Computed maximum atomic spin moment and gap between filled and empty levels for a set of point defects in crystals that contain iron

The following table collects maximum atomic spin moment and gap between filled and empty levels for 9 point defects in crystals that contain iron. These are calculated values, obtained with r2SCAN using VASP. Before these calculations, the structures had been relaxed with another method, PBE.

| crystal | crystal structure | defect | max. spin moment of an atom (μB) | gap between filled and empty levels (eV) |
|---|---|---|---|---|
| AlFe2BiO6 | R3 | Sn-doped, cell of 40 atoms | 4.0 | 0.00 |
| LiFePHO5 | P-1 | O vacancy (site 5 of 5), cell of 35 atoms | 4.2 | 0.03 |
| FeSe2 | Pnnm | Se interstitial, cell of 25 atoms | 1.7 | 0.00 |
| ScFeBi2O6 | R3 | Bi vacancy (site 2 of 2), cell of 29 atoms | 4.1 | 0.00 |
| YFe3B4O12 | R32 | 8.33% N | 4.2 | 0.58 |
| FeS2 | Pnnm | Cl-doped, cell of 24 atoms | 0.3 | 0.46 |
| BiFeO3 | R3c | Bi vacancy, cell of 29 atoms | 4.0 | 0.00 |
| Al2FeF9 | P-3m1 | 16.7% Sn | 4.2 | 0.00 |
| BaFe2S4 | I4/m | Fe interstitial, cell of 29 atoms | 3.2 | 0.28 |

The gap between filled and empty levels and the maximum atomic spin moment seem to vary independently of each other in this table. The 5 crystals that contain oxygen have a mean maximum atomic spin moment of 4.1 μB, while the others average 2.4 μB.